Calculated band gap and net spin moment per atom for crystals of four elements

Here we look at 8 crystals of four elements. Their band gap and net spin moment per atom were calculated with TPSS, using Quantum ESPRESSO, and are given in the table. All crystal structures come from an earlier relaxation with PBEsol. We did not need any calculation for the mean atomic mass, because it comes straight from the formula.

```
crystal,structure,band gap (eV),mean atomic mass (u),net moment per atom (μB)
Sr2TiMnO6,P4/mmm,0.0,37.4,0.303
Ba2TiMnO6,P4/mmm,0.0,47.3,0.303
MgMnPtO4,Imma,0.4,48.3,0.429
MnCdAg2Cl6,R3,1.9,59.6,0.500
Cs6ZnCoCl10,I-42m,1.9,70.9,0.167
MnCdAu2Cl6,R3,1.6,77.4,0.500
FeCoNiPt,Pmmm,0.0,92.1,1.416
CoNiCuPt,Pmmm,0.0,94.1,0.761
```

The net spin moment per atom ranges from 0.167 μB for Cs6ZnCoCl10 up to 1.416 μB for FeCoNiPt. When we compare the mean atomic mass with the net spin moment per atom, we see that a higher mean atomic mass usually comes with a larger net spin moment per atom.

One case that goes against this is Cs6ZnCoCl10 compared with MgMnPtO4. With a mean atomic mass of 70.9 u against 48.3 u, Cs6ZnCoCl10 has the higher mean atomic mass, but its net spin moment per atom of 0.167 μB is smaller than the 0.429 μB of MgMnPtO4. For the 3 crystals in the table that contain platinum, the mean net spin moment per atom comes to 0.869 μB. For all the others it is 0.355 μB.